The 13 point defects in crystals that contain carbon considered here were each calculated with PBE, using Quantum ESPRESSO 7.5, and their change in volume per atom and distance to the site's neighbours are collected in the table.

```
crystal   crystal structure                                            defect  change in volume (%)  mean distance to neighbours (Å)
BC2N                 P222_1                                             25% S                  12.6                            1.795
Si3GeC2               I-4m2                                             25% N                   9.1                            1.881
SiC             zinc blende                                            3.7% N                  -0.5                            1.923
TaSiC2               P6_3mc                         N-doped, cell of 32 atoms                  -0.6                            1.992
GeSn4C3               P-43m                                          6.25% Ga                  -1.5                            2.203
Ta4NbC5              I4/mmm                                             20% N                  -0.7                            2.244
SiPbC2                  R3m  14.3% Bi, −1% biaxial strain in the (0001) plane                   1.1                            2.265
TaNbC2                P-3m1                                          16.7% Zr                   1.2                            2.316
TaNb3C2                P3m1                         F-doped, cell of 24 atoms                   0.6                            2.322
TaNb2CN2               P3m1                        Cl-doped, cell of 24 atoms                   3.0                            2.376
ZrTaC2                 R-3m                         Y-doped, cell of 28 atoms                   1.3                            2.399
Si5Ge4C               I-4m2                                            10% Ga                   0.6                            2.428
Zr2SnC             P6_3/mmc                        Si-doped, cell of 32 atoms                   2.7                            2.500
```

The largest distance to the site's neighbours in the table belongs to Si-doped Zr2SnC, with 2.500 Å. At the other end of the range lies BC2N with 25% S, with 1.795 Å. No clear relation between change in volume per atom and distance to the site's neighbours is apparent in this table.